Density of states near the Fermi level, mean nearest-neighbour distance and formation energy for a set of crystals of four elements

The table lists the density of states near the Fermi level, mean nearest-neighbour distance and formation energy of 9 crystals of four elements, calculated with LDA in CP2K.

\begin{tabular}{lrrrr}
\hline
crystal & structure & DOS within 0.2 eV of the Fermi level (states/eV per atom) & mean nearest-neighbour distance (Å) & formation energy (eV/atom) \\
\hline
Zr3Ti3In2C2 & Pmmm & 0.714 & 2.32 & -0.6263 \\
GaInSbN & P4/mmm & 0.552 & 2.57 & 0.5478 \\
Ga2BSbN2 & P3m1 & 0.150 & 1.92 & -0.1927 \\
ScIn2SbP2 & P-6m2 & 0.396 & 2.65 & -0.0177 \\
Zn3GaNi3Sb & Amm2 & 0.407 & 2.48 & -0.0526 \\
GaInBiP & Pmm2 & 0.081 & 2.53 & -0.0516 \\
AlInSn4N2 & P-6m2 & 0.368 & 2.56 & 0.2542 \\
Mg2Co3Ni3C2 & P4mm & 0.668 & 2.00 & -0.0828 \\
Cu4HgSe2S3 & Cm & 0.731 & 2.26 & -0.2235 \\
\hline
\end{tabular}

At 2.65 Å, the mean nearest-neighbour distance of ScIn2SbP2 is the largest in the table. At 1.92 Å, that of Ga2BSbN2 is the smallest. The mean nearest-neighbour distance mostly rises with the formation energy: a higher formation energy tends to mean a larger mean nearest-neighbour distance. Against this tendency, Ga2BSbN2 has a higher formation energy than Zr3Ti3In2C2 (-0.1927 eV/atom against -0.6263 eV/atom) and yet a smaller mean nearest-neighbour distance (1.92 Å against 2.32 Å).